## Calculated band gaps for crystals that contain fluorine

For 9 crystals that contain fluorine, the band gaps were calculated with PBEsol+SOC using the unnamed code. The values are given below. Unlike the other columns, the mean atomic mass is taken from the formula rather than from the calculations.

| crystal | mean atomic mass (u) | band gap (eV) |
|---|---|---|
| CsCaF3 (cubic perovskite) | 46.00 | 7.05 |
| SrF2 (fluorite) | 41.87 | 6.79 |
| BaLiF3 (cubic perovskite) | 40.25 | 6.57 |
| BaBrF (P4/nmm) | 78.74 | 4.54 |
| BaFI (P4/nmm) | 94.41 | 3.50 |
| TlCdF3 (cubic perovskite) | 74.76 | 3.49 |
| CdF2 (fluorite) | 50.14 | 2.99 |
| TlF (Pbcm) | 111.69 | 2.70 |
| HgF2 (fluorite) | 79.53 | 0.38 |

- The largest band gap in the table is found for CsCaF3 (7.05 eV), and the smallest band gap for HgF2 (0.38 eV).
- Mean atomic mass and band gap run roughly against each other: the crystals with a higher mean atomic mass mostly have a smaller band gap.
- An exception is found for CsCaF3 and BaLiF3: CsCaF3 has the higher mean atomic mass of the two (46.00 u against 40.25 u), yet its band gap is larger (7.05 eV against 6.57 eV).
- Similar mean atomic mass does not mean similar band gap here: BaBrF and HgF2 are at 78.74 u and 79.53 u in mean atomic mass, but at 4.54 eV and 0.38 eV in band gap.